Listed below are the mean nearest-neighbour distance and surface energy of 13 films with (010) faces, as calculated with MACE-MPA-0 in MACE 0.3.16.

```
crystal           crystal structure    film  mean nearest-neighbour distance (Å)  surface energy (J/m²)
HfTi3N4(010)                   C2/m   4.6 Å                                 2.06                  2.770
Ta2NbCN2(010)                  Amm2  13.7 Å                                 2.08                  2.515
ZrHfO4(010)                    Pmmn   5.4 Å                                 2.11                  1.583
Hf2TiWC4(010)                  C2/m   7.9 Å                                 2.13                  2.966
NiGe(010)                      Pnma   8.7 Å                                 2.35                  1.334
NiPdSi2(010)                 Pmc2_1   5.8 Å                                 2.35                  1.698
NiPtSiGe(010)                Pmc2_1  18.0 Å                                 2.36                  1.455
AlNi2As(010)                 Pmn2_1  10.8 Å                                 2.37                  1.725
AlGaIn2P4(010)                   Cm   6.0 Å                                 2.40                  0.570
CuSe2(010)                     Pnnm  15.6 Å                                 2.42                  0.100
Zn3CdHg2Se6(010)                 Cm  19.0 Å                                 2.53                  0.152
KScBr4(010)                    Cmmm  10.6 Å                                 2.77                  0.011
Pb6Se5S(010)                   C2/m   6.6 Å                                 2.98                  0.405
```

- On the whole, mean nearest-neighbour distance and surface energy move in opposite directions: where the mean nearest-neighbour distance is larger, the surface energy tends to be lower.
- One exception is AlNi2As(010): its mean nearest-neighbour distance is larger than that of NiGe(010) (2.37 Å against 2.35 Å), yet its surface energy is higher, at 1.725 J/m² against 1.334 J/m².
- For ZrHfO4(010) the mean nearest-neighbour distance is 2.11 Å, for Hf2TiWC4(010) it is 2.13 Å, almost the same. The surface energy differs clearly, with 1.583 J/m² for ZrHfO4(010) and 2.966 J/m² for Hf2TiWC4(010).
- For the crystals that contain selenium, 3 in number, the mean surface energy is 0.219 J/m². The rest come to 1.663 J/m².
- Of all entries, Hf2TiWC4(010) has the highest surface energy (2.966 J/m²) and KScBr4(010) the lowest (0.011 J/m²).